### Table: formation energy, maximum atomic spin moment and volume per atom for crystals that contain manganese

Runs with PBE in VASP 6.6.1 give the formation energy, maximum atomic spin moment and volume per atom of 8 crystals that contain manganese shown below. Mean atomic masses come from the chemical formulas, not from the calculations.

| crystal | formation energy (eV/atom) | max. spin moment of an atom (μB) | volume per atom (Å³) | mean atomic mass (u) |
|---|---|---|---|---|
| LaMn12Fe (Fm-3c) | 0.12 | 0.0 | 12.5 | 61.0 |
| MnZn12Co (Cmmm) | 0.01 | 3.0 | 15.1 | 64.2 |
| Mn5CoSiAs3 (Cmc2_1) | -0.16 | 2.4 | 13.4 | 58.6 |
| Mn22WB6 (F-43m) | -0.22 | 2.6 | 10.1 | 50.3 |
| Mn2ZnCdTe4 (Pm) | -0.27 | 4.3 | 32.4 | 99.8 |
| Na6MnAs3P (P6_3mc) | -0.33 | 2.0 | 24.4 | 40.8 |
| MnPbS3 (P6_3mc) | -0.40 | 2.7 | 21.4 | 71.7 |
| ScMnBi2O6 (R3) | -1.86 | 3.6 | 13.4 | 61.4 |

A higher mean atomic mass mostly goes with a larger maximum atomic spin moment. Exceptions exist, among them LaMn12Fe and Mn22WB6. The mean atomic mass of LaMn12Fe is higher (61.0 u versus 50.3 u), while its maximum atomic spin moment is smaller (0.0 μB versus 2.6 μB). Densities from PBE tend to be slightly low, because the method usually gives slightly larger volumes than measured. Some of these crystals exist only on paper. Whether each can be made lies outside what these calculations show.